On the maximum atomic spin moment and band gap of crystals of space group Fm-3m

Calculations with HSE06@PBE in GPAW 26.7.0 provide the maximum atomic spin moment and band gap of the 7 crystals of space group Fm-3m gathered in the table below. It should be said that the structures were not relaxed in these calculations but had been relaxed beforehand with PBE.

| crystal | max. spin moment of an atom (μB) | band gap (eV) |
|---|---|---|
| K2ReCl6 | 2.203 | 2.7 |
| RbIn2MoF6 | 2.445 | 1.5 |
| Cs2NaMoF6 | 2.460 | 4.3 |
| KIn2MoF6 | 2.452 | 1.8 |
| K2ReBr6 | 2.209 | 2.6 |
| KTl2MoF6 | 2.456 | 1.9 |
| KAl2MoF6 | 2.433 | 1.5 |

As far as this set of crystals is concerned, the maximum atomic spin moment gives no clear indication of the band gap. It should be kept in mind that such calculations say nothing about whether every one of these crystals can be made. Some exist only on paper.